### Results for crystals of three elements: band gaps

We calculated the band gaps of 9 crystals of three elements with HSE06 in VASP. The table reports the results. The structures used here come from an earlier relaxation with PBE. The mean atomic mass is not a result of the calculations. It follows directly from the formula.

\begin{tabular}{lrrr}
\hline
crystal & structure & band gap (eV) & mean atomic mass (u) \\
\hline
ScGaO3 & C2/m & 5.104 & 32.5 \\
La3AlO6 & Amm2 & 4.498 & 54.0 \\
Li3PSe4 & I-42m & 2.909 & 46.0 \\
LiBiI4 & Imma & 2.353 & 120.6 \\
K2PdC2 & P-3m1 & 2.244 & 41.7 \\
GaAlAs2 & Pmn2\_1 & 1.744 & 61.6 \\
Si5GeSn2 & Pm & 0.839 & 56.3 \\
Sn4PbTe5 & I4/mmm & 0.409 & 132.0 \\
InCuSe2 & Pmn2\_1 & 0.000 & 84.1 \\
\hline
\end{tabular}

Among these crystals, ScGaO3 reaches the largest band gap. The crystal with the smallest band gap is InCuSe2. As a rule, a larger band gap goes with a lower mean atomic mass, though the rule need not hold for every pair. Compare LiBiI4 with Si5GeSn2. The band gap is 2.353 eV for LiBiI4 and 0.839 eV for Si5GeSn2. The mean atomic mass, however, is 120.6 u for LiBiI4 and 56.3 u for Si5GeSn2, so it is higher for LiBiI4.